Band gap, lattice parameter c and formation energy: results for crystals of space group P-4

This table covers 10 crystals of space group P-4. Listed are band gap, lattice parameter c and formation energy, calculated at the LDA level with VASP 6.6.1.

```
crystal         band gap (eV)   c (Å)  formation energy (eV/atom)
Ba2Ca2Hf3TiO12           2.74   8.144                      -3.694
Zn4Si3GeN8               3.15   8.408                      -0.963
Zn4Si3GeSb8              0.15  11.884                       0.050
Ba2Ca2HfTi3O12           1.99   7.944                      -3.572
Ta3Si5C8                 0.00   8.889                       0.142
Zr3Si5C8                 0.28   8.945                       0.002
Zn4Si3GeAs8              0.71  10.928                      -0.162
Zn4Si3GeP8               1.15  10.459                      -0.297
Ti3Si5C8                 0.95   8.860                      -0.072
Hf3Si5C8                 0.39   8.997                      -0.047
```

At the top of the formation energy range is Ta3Si5C8 with 0.142 eV/atom. At the bottom is Ba2Ca2Hf3TiO12 with -3.694 eV/atom. Crystals with a larger band gap mostly have a lower formation energy. Zn4Si3GeN8 and Ba2Ca2Hf3TiO12 do not fit this pattern. Band gap is larger for Zn4Si3GeN8 (3.15 eV against 2.74 eV), while its formation energy is higher (-0.963 eV/atom against -3.694 eV/atom). In the series Ti3Si5C8 -0.072 eV/atom, Zr3Si5C8 0.002 eV/atom, Hf3Si5C8 -0.047 eV/atom, only one element changes, but formation energy neither rises nor falls throughout.